**Volume per atom, formation energy and density computed for crystals of space group P4mm that contain nitrogen**

For 8 crystals of space group P4mm that contain nitrogen I have put together the volume per atom, formation energy and density below. None of these numbers are measured. They come from PBE calculations run in VASP. I should add that the mean atomic mass was not calculated in the runs. You get it from the formula alone.

| crystal | volume per atom (Å³) | formation energy (eV/atom) | mean atomic mass (u) | density (g/cm³) |
|---|---|---|---|---|
| Zr2HfTiN4 | 11.5 | -1.7240 | 58.1 | 8.4 |
| HgSn2N2 | 21.1 | 0.6859 | 93.2 | 7.3 |
| NbCr2MoN2 | 11.0 | -0.5254 | 53.5 | 8.1 |
| Ta3Mo3N4 | 11.7 | -0.7340 | 88.7 | 12.5 |
| TiNbCr2N2 | 10.8 | -0.9549 | 45.5 | 7.0 |
| Hf3MoC2N2 | 11.7 | -1.0125 | 85.4 | 12.1 |
| Ta4BrN | 17.1 | -0.2858 | 136.3 | 13.2 |
| Ba2ScVN4 | 16.6 | -1.0524 | 53.3 | 5.3 |

HgSn2N2 has the largest volume per atom in the table, at 21.1 Å³. The smallest volume per atom belongs to TiNbCr2N2, at 10.8 Å³. There is a tendency for a higher mean atomic mass to go with a larger volume per atom. It is a tendency, not a strict rule. The tendency does not hold for Zr2HfTiN4 and Ba2ScVN4. Although Zr2HfTiN4 has a higher mean atomic mass (58.1 u against 53.3 u), its volume per atom (11.5 Å³) is smaller than that of Ba2ScVN4 (16.6 Å³). Averaged over the 3 crystals that contain molybdenum, the volume per atom is 11.5 Å³. For the remaining crystals the mean is 15.4 Å³.